Calculated formation energy, density and maximum zone-centre phonon frequency without LO shift of crystals that contain aluminium

Listed here are 13 crystals that contain aluminium together with their formation energy, density and maximum zone-centre phonon frequency without LO shift. The calculations used SevenNet-0 as implemented in SevenNet 0.13.0. Unlike the other columns, the mean atomic mass needs no calculation beyond the formula.

\begin{tabular}{lrrrr}
\hline
crystal & formation energy (eV/atom) & density (g/cm³) & max. phonon at Γ, no LO shift (cm⁻¹) & mean atomic mass (u) \\
\hline
ScAlO3 (R3c) & -3.278 & 3.96 & 693.2 & 24 \\
Zn2Al3InO8 (Cm) & -2.288 & 4.98 & 674.1 & 32 \\
Sc2AlInO6 (P-6m2) & -2.852 & 4.52 & 776.2 & 33 \\
VAlS4 (Cmmm) & -0.664 & 3.03 & 405.6 & 34 \\
MnZnCrAl9 (P-6m2) & -0.102 & 3.76 & 365.2 & 35 \\
LuSc3Al2Ga2O12 (R3) & -2.994 & 5.41 & 687.4 & 35 \\
Al2CoNi (P4/mmm) & -0.652 & 6.01 & 312.3 & 43 \\
Al8NiCuIr2 (C222) & -0.582 & 6.50 & 309.6 & 60 \\
Al5Sb2As3 (Imm2) & -0.361 & 3.87 & 316.2 & 60 \\
AlCu2Mo (F-43m) & 0.030 & 7.68 & 293.2 & 63 \\
AlCd3Ni3As (Pmm2) & -0.042 & 7.99 & 304.7 & 77 \\
AlIn6As7 (I-4m2) & -0.261 & 5.13 & 309.4 & 89 \\
Al2Pt8Te (P4/mmm) & -0.540 & 15.74 & 210.5 & 158 \\
\hline
\end{tabular}

The highest formation energy in the table belongs to AlCu2Mo, at 0.030 eV/atom, and the lowest to ScAlO3, at -3.278 eV/atom. On the whole, maximum zone-centre phonon frequency without LO shift runs against formation energy: where the formation energy is higher, the maximum zone-centre phonon frequency without LO shift tends to be lower.

The trend does not hold for MnZnCrAl9 and Al8NiCuIr2. Although the formation energy of MnZnCrAl9 is higher (-0.102 eV/atom versus -0.582 eV/atom), its maximum zone-centre phonon frequency without LO shift is higher (365.2 cm⁻¹ versus 309.6 cm⁻¹). Split by whether they contain oxygen, the crystals differ in mean formation energy: -2.853 eV/atom for those 4, -0.353 eV/atom for the others.